Each row holds one of 12 films with (11-20) faces. The columns give the ionisation energy and electron affinity, calculated with RPBE in VASP. The crystal structures had been relaxed with PBEsol before these calculations.

```
crystal,crystal structure,film,ionisation energy (eV),electron affinity (eV)
LiNbO3(11-20),R3c,10.3 Å,6.8,3.7
Zn2SeS(11-20),R3m,5.8 Å,5.7,3.4
Al2AsP(11-20),R3m,5.9 Å,5.4,5.0
GaBAs2(11-20),R3m,3.7 Å,5.4,4.0
CuAgBr2(11-20),R3m,8.1 Å,5.3,4.0
AlIn2P2N(11-20),P3m1,7.7 Å,5.2,4.2
GaBP2(11-20),P3m1,5.2 Å,5.2,5.1
GaInTe2(11-20),R-3m,4.2 Å,5.1,4.5
Si3Ge(11-20),R3m,"3.9 Å, H-capped",5.0,2.8
GaInSb2(11-20),P3m1,6.7 Å,4.8,4.2
GeS(11-20),R3m,11.3 Å,4.7,3.9
MgTiAu2Ge2(11-20),R3m,6.4 Å,4.3,4.2
```

Among these crystals, the ionisation energy is highest for LiNbO3(11-20) (6.8 eV). It is lowest for MgTiAu2Ge2(11-20) (4.3 eV). In this table, the electron affinity does not follow the ionisation energy in any clear way.